Calculated effective hole mass and band gap of crystals that contain phosphorus

For 6 crystals that contain phosphorus we calculated the effective hole mass and band gap with PBE, using CP2K, and collected the results in the table below. Before these calculations, all structures had been relaxed with PBEsol.

| crystal | structure | hole mass (mₑ) | band gap (eV) |
|---|---|---|---|
| AlGaIn4As4P2 | P1 | 0.080 | 0.402 |
| AlGa2AsP2 | Imm2 | 0.216 | 1.562 |
| AlGa4P5 | I-4 | 0.239 | 1.649 |
| Al3Ga2P4N | Cm | 0.315 | 1.133 |
| Na6Mn2AsPC2O14 | Pm | 3.005 | 1.708 |
| BaPO3 | P2_1/c | 3.041 | 5.330 |

- Across the table, a larger band gap tends to go with a larger effective hole mass.
- AlGa2AsP2 and Al3Ga2P4N go against this tendency. AlGa2AsP2 has the larger band gap of the two (1.562 eV against 1.133 eV), yet its effective hole mass (0.216 mₑ) is smaller than that of Al3Ga2P4N (0.315 mₑ).
- The band gap ranges from 0.402 eV for AlGaIn4As4P2 to 5.330 eV for BaPO3.
- Of the crystals in the table, 3 contain arsenic. Their band gap averages 1.224 eV, while the other crystals average 2.704 eV.